The substitution energy, distance to the site's neighbours and density of states near the Fermi level of 6 cadmium-doped crystals that contain carbon are listed in the table below. All values were calculated with r2SCAN in the unnamed plane-wave code.

```
crystal    crystal structure                      defect  substitution energy (eV)  mean distance to neighbours (Å)  DOS within 0.4 eV of the Fermi level (states/eV per atom)
NaIn2TlC2              P-6m2  Cd-doped, cell of 24 atoms                      0.58                             3.63                                                      0.272
TaC                rock salt  Cd-doped, cell of 54 atoms                      4.98                             2.33                                                      0.270
TiV3Al2C2               P3m1  Cd-doped, cell of 32 atoms                      1.14                             2.87                                                      0.493
Nb2AlC              P6_3/mmc  Cd-doped, cell of 32 atoms                      1.12                             3.02                                                      0.364
Ti2InC              P6_3/mmc  Cd-doped, cell of 32 atoms                      0.61                             3.08                                                      0.370
Nb2GaC              P6_3/mmc  Cd-doped, cell of 32 atoms                      1.06                             3.02                                                      0.390
```

The distance to the site's neighbours and the density of states near the Fermi level do not appear to be related in any systematic way here. The density of states near the Fermi level is highest for Cd-doped TiV3Al2C2 (0.493 states/eV per atom) and lowest for Cd-doped TaC (0.270 states/eV per atom).

All defects considered are neutral. Their energies are given for atoms exchanged with the pure elements.